Table of surface energy, mean nearest-neighbour distance and minimum direct gap for films that contain zinc

The table below lists the surface energy, mean nearest-neighbour distance and minimum direct gap of 8 films that contain zinc, calculated with r2SCAN in the unnamed code.

| crystal | crystal structure | film | surface energy (J/m²) | mean nearest-neighbour distance (Å) | minimum direct gap (eV) |
|---|---|---|---|---|---|
| ZnSnSbAs(11-20) | R3m | 8.5 Å | 0.5 | 2.5539 | 0.76 |
| SrCaZn4P4(010) | C2/m | 8.0 Å | 0.8 | 2.4858 | 1.69 |
| Zn2GeSnAs4(100) | I-4 | 14.4 Å | 0.9 | 2.4525 | 0.76 |
| Ba3ZnN2O(110) | P4/mmm | 11.5 Å | 0.4 | 2.2595 | 0.69 |
| ZnCdO2(110) | P4/mmm | 6.9 Å | 0.6 | 2.1602 | 1.95 |
| Mg2ZnO3(11-20) | P-3m1 | 9.0 Å | 2.2 | 2.0271 | 1.99 |
| TiZnO3(0001) | R-3 | 13.8 Å | 0.7 | 1.8914 | 3.60 |
| MgZn2O3(010) | Imm2 | 4.9 Å | 1.2 | 1.8783 | 2.62 |

Crystals with a larger mean nearest-neighbour distance tend to have a smaller minimum direct gap. SrCaZn4P4(010) and Ba3ZnN2O(110) go against this tendency. The mean nearest-neighbour distance is 2.4858 Å for SrCaZn4P4(010) and 2.2595 Å for Ba3ZnN2O(110), so it is larger for SrCaZn4P4(010), but the minimum direct gap of SrCaZn4P4(010) is larger: 1.69 eV compared with 0.69 eV. Of all crystals in the table, TiZnO3(0001) has the largest minimum direct gap (3.60 eV), and Ba3ZnN2O(110) has the smallest minimum direct gap (0.69 eV). Among the crystals in the table, 5 contain oxygen. Their mean minimum direct gap is 2.17 eV, compared with 1.07 eV for all others.